We ran PBE calculations in Quantum ESPRESSO for 7 films with (001) faces, and the table gives their net spin moment per atom and surface energy.

```
crystal	crystal structure	film	net moment per atom (μB)	surface energy (J/m²)
CoSe2(001)	Pa-3	5.8 Å	0.333	0.394
NiWO4(001)	P2/c	5.0 Å	0.333	0.834
Co3Cu2(001)	Immm	12.6 Å	1.004	1.724
MnTe2(001)	Pa-3	10.1 Å	1.169	0.323
Fe2N(001)	Pbcn	7.1 Å	1.235	1.546
FeCoNi(001)	P2/m	12.2 Å	1.714	2.360
Fe(001)	bcc	11.3 Å	2.579	2.466
```

In most pairs, the crystal with the larger net spin moment per atom also has the higher surface energy. Compare MnTe2(001) with NiWO4(001). With 1.169 μB, MnTe2(001) has a larger net spin moment per atom than NiWO4(001) (0.333 μB), and still its surface energy of 0.323 J/m² is lower than that of NiWO4(001), which is 0.834 J/m².